## Work function and density of states near the Fermi level of films that contain oxygen

Calculations with PBEsol in VASP 6.6.1 give the work function and density of states near the Fermi level shown here. The set holds 15 films that contain oxygen.

```
crystal	crystal structure	film	work function (eV)	DOS within 0.2 eV of the Fermi level (states/eV per atom)
TiO(100)	C2/m	14.1 Å	2.715	0.480
TiIrO4(010)	P2_1/c	7.3 Å	6.096	0.445
Nb4WO5(110)	–	10 Å, W at the surface	4.192	0.621
IrO2(001)	Pa-3	7.3 Å	5.573	0.715
Ba2CuO3(010)	Immm	6.2 Å	3.046	0.343
WMoO5(010)	Amm2	9.3 Å	3.996	0.313
LiTi2O4(010)	Imm2	8.0 Å	3.123	0.306
Mg3Zn2CuO6(10-10)	–	10 Å, Cu at the surface	5.920	0.449
Ag3SO3(010)	–	9 Å, S at the surface	5.751	0.424
TiCrO4(100)	Cmmm	6.4 Å	6.158	0.411
V5Se2O8(100)	–	11 Å, Se at the surface	5.122	0.461
WO2(110)	P4_2/mnm	3.5 Å	5.673	0.585
TaNb2WO8(010)	Cmm2	10.5 Å	4.213	0.400
MgCu2O3(010)	Pmmn	18.7 Å	5.572	0.475
MoSiO4(100)	–	10 Å, O at the surface	5.935	0.213
```

At the top of the range is IrO2(001), with the highest density of states near the Fermi level: 0.715 states/eV per atom. At the bottom is MoSiO4(100), with 0.213 states/eV per atom. Density of states near the Fermi level and work function do not follow each other in any clear way in this set. A similar density of states near the Fermi level does not mean a similar work function. TiO(100) and MgCu2O3(010) show this: 0.480 states/eV per atom and 0.475 states/eV per atom, but 2.715 eV and 5.572 eV.